### Density of states near the Fermi level and work function of films with (010) faces that contain silicon

This table holds the density of states near the Fermi level and work function that I calculated for 7 films with (010) faces that contain silicon. The calculations were done with PBE in PySCF 2.15.1. Before these calculations, I had relaxed the crystal structures with PBEsol.

```
crystal        crystal structure    film  DOS within 0.2 eV of the Fermi level (states/eV per atom)  work function (eV)
LaSi(010)                   Pnma   5.9 Å                                                       1.03               3.036
HfTaSi(010)                 Ima2   6.3 Å                                                       0.97               3.494
NbWSi4(010)               P2_1/m   9.1 Å                                                       0.54               4.244
WMo2Si6(010)                Immm   7.8 Å                                                       0.50               4.566
PdPtSi2(010)              Pmc2_1   6.0 Å                                                       0.50               4.956
WMoSi4(010)                 Cmmm  11.7 Å                                                       0.41               4.560
Si2Ge3Pb(010)               Imm2  12.2 Å                                                       0.20               4.426
```

Sorting by work function shows a tendency: the crystals with a larger work function mostly have a lower density of states near the Fermi level. This does not hold for PdPtSi2(010) and Si2Ge3Pb(010). Although PdPtSi2(010) has the larger work function (4.956 eV against 4.426 eV), its density of states near the Fermi level of 0.50 states/eV per atom is higher than that of Si2Ge3Pb(010), 0.20 states/eV per atom. The largest value of work function in this set, 4.956 eV, is that of PdPtSi2(010). The smallest, 3.036 eV, is that of LaSi(010).